**Calculated ionisation energy, electron affinity and band gap of films that contain aluminium**

The table lists the calculated ionisation energy, electron affinity and band gap of 13 films that contain aluminium. All values were obtained with HSE06 in the unnamed plane-wave code. The crystal structures were relaxed beforehand with r2SCAN.

```
crystal	crystal structure	film	ionisation energy (eV)	electron affinity (eV)	band gap (eV)
AlInP2(11-20)	R3m	6.0 Å	5.9	4.59	1.3
AlGa2In2Sb5(11-20)	R3m	9.0 Å	5.0	3.71	1.3
AlGa2InSb4(11-20)	R3m	11.0 Å	5.0	3.88	1.1
AlGaIn3Sb5(11-20)	R3m	9.0 Å	5.0	3.69	1.3
Al3GaP2N2(11-20)	P3m1	8.7 Å	5.5	3.67	1.9
BaAlGeF(101)	P4/nmm	3.9 Å	3.6	2.28	1.3
AlN(110)	zinc blende	9.3 Å	6.4	2.51	3.9
Al3InBAs5(11-20)	R3m	7.9 Å	5.5	3.95	1.6
AlGa4As5(11-20)	R3m	8.0 Å	5.5	3.79	1.7
Al2CuAsSe2(100)	I-4m2	3.9 Å	5.4	3.58	1.8
LaAlO3(11-20)	R-3c	10.7 Å	7.2	1.96	5.2
AlP(10-10)	wurtzite	10.0 Å	6.2	3.61	2.6
GaAlN2(11-20)	R3m	6.3 Å	6.4	3.16	3.2
```

Where the band gap is larger, the ionisation energy is mostly higher too. One deviation from the trend is found when Al2CuAsSe2(100) is compared with AlInP2(11-20): with a larger band gap (1.8 eV against 1.3 eV), Al2CuAsSe2(100) nevertheless has an ionisation energy that is lower (5.4 eV against 5.9 eV). With 7.2 eV, LaAlO3(11-20) has the highest ionisation energy of all crystals in the table, whereas the ionisation energy of BaAlGeF(101) is lowest, at 3.6 eV.